Calculated volume per atom, heat capacity at 300 K and density for a set of crystals of two elements

The volume per atom, heat capacity at 300 K and density of 13 crystals of two elements were determined by PET-OMAD-S calculations in UPET and are presented below.

| crystal | structure | volume per atom (Å³) | isobaric heat capacity at 300 K (J/(K·mol of atoms)) | density (g/cm³) |
|---|---|---|---|---|
| LiPd | WC type | 13.5 | 22.30 | 7.0 |
| HfAl3 | I4/mmm | 16.9 | 22.95 | 6.4 |
| Cr3Mo | Fm-3m | 12.2 | 22.69 | 8.5 |
| Li3Ag | Cu3Au type | 16.4 | 23.21 | 3.3 |
| Ta3V | Fm-3m | 16.6 | 24.45 | 14.9 |
| YRh2 | cubic Laves | 17.1 | 24.25 | 9.5 |
| TiRe | CsCl type | 14.7 | 23.18 | 13.3 |
| AgAu | P4/mmm | 16.8 | 25.12 | 15.1 |
| TiMo | Cmmm | 15.4 | 23.53 | 7.8 |
| LuPd | CsCl type | 19.6 | 25.37 | 11.9 |
| ScPt3 | Cu3Au type | 15.4 | 24.43 | 17.0 |
| PdIr | P4/mmm | 14.2 | 24.47 | 17.5 |
| Al2Cu | antifluorite | 15.7 | 22.86 | 4.2 |

In general, the density is higher where the heat capacity at 300 K is higher, although the relation is not strict. One departure from the trend concerns Li3Ag and Cr3Mo: the heat capacity at 300 K of Li3Ag is higher (23.21 J/(K·mol of atoms) versus 22.69 J/(K·mol of atoms)), yet its density (3.3 g/cm³) is lower than that of Cr3Mo (8.5 g/cm³).

Likewise, LuPd does not follow the trend when compared with ScPt3: its heat capacity at 300 K is higher (25.37 J/(K·mol of atoms) against 24.43 J/(K·mol of atoms)), whereas its density, at 11.9 g/cm³, is lower than the 17.0 g/cm³ of ScPt3. The highest heat capacity at 300 K in the table, 25.37 J/(K·mol of atoms), belongs to LuPd, and the lowest, 22.30 J/(K·mol of atoms), to LiPd.